**Net spin moments per atom for a set of crystals that contain arsenic**

Below are 7 crystals that contain arsenic. Their net spin moments per atom come from revTPSS calculations run in VASP. These values rest on structures relaxed earlier with PBE. The mean atomic mass is read off the formula, so it does not depend on the calculations.

| crystal | mean atomic mass (u) | net moment per atom (μB) |
|---|---|---|
| NdPd2As2 (I4/mmm) | 101.38 | 0.66 |
| VAsO4 (Cmcm) | 31.64 | 0.33 |
| Mn3Co3AsP2 (P-62m) | 53.16 | 1.04 |
| Mn4Sb3As (P-6m2) | 82.49 | 1.63 |
| Mn4Bi3As (P-6m2) | 115.20 | 1.76 |
| V2AsPO8 (Amm2) | 27.98 | 0.33 |
| Mn3AsC (Pm-3m) | 50.35 | 0.56 |

Crystals with a larger net spin moment per atom mostly have a higher mean atomic mass as well, though not in every case. Compare Mn3Co3AsP2 and NdPd2As2: the net spin moment per atom is 1.04 μB for Mn3Co3AsP2 and 0.66 μB for NdPd2As2, while the mean atomic mass is 53.16 u and 101.38 u. So here the larger net spin moment per atom goes with the lower mean atomic mass. The mean net spin moment per atom is 1.25 μB for the 4 crystals that contain manganese and 0.44 μB for those that do not.